Titanium vacancies: outward shift of the neighbours, defect formation energy and maximum shift of a host atom

The table below gives the calculated outward shift of the neighbours, defect formation energy and maximum shift of a host atom of 6 titanium vacancies, obtained with PET-OMat-S in UPET.

| crystal | crystal structure | defect | mean outward shift of neighbours (Å) | defect formation energy (eV) | max. shift of a host atom (Å) |
|---|---|---|---|---|---|
| TiCdAsP | R3m | Ti vacancy, +1% biaxial strain in the (0001) plane, cell of 31 atoms | −0.643 | 2.0 | 2.02 |
| Ti3Ga | P6_3/mmc | Ti vacancy, cell of 23 atoms | −0.035 | 1.7 | 0.16 |
| TiAl2 | Cmmm | Ti vacancy, cell of 35 atoms | −0.034 | 2.0 | 0.13 |
| TiMo | Cmmm | Ti vacancy, cell of 31 atoms | −0.030 | 2.7 | 0.11 |
| TiTaNb2C4 | P2/m | Ti vacancy, cell of 31 atoms | 0.044 | 5.3 | 0.07 |
| TiAl | P4/mmm | Ti vacancy, cell of 31 atoms | −0.022 | 1.8 | 0.05 |

- Of these crystals, the Ti vacancy in TiCdAsP has the largest maximum shift of a host atom, at 2.02 Å, whilst the Ti vacancy in TiAl has the smallest maximum shift of a host atom, at 0.05 Å.
- The maximum shift of a host atom generally runs against the outward shift of the neighbours: where one is larger, the other is usually smaller.
- Compare the Ti vacancy in TiTaNb2C4 and the Ti vacancy in TiAl: 0.044 Å against −0.022 Å for the outward shift of the neighbours, but 0.07 Å against 0.05 Å for the maximum shift of a host atom, so the maximum shift of a host atom of the Ti vacancy in TiTaNb2C4 is larger despite its larger outward shift of the neighbours.

All defects are neutral, with energies given for atoms exchanged with the pure elements.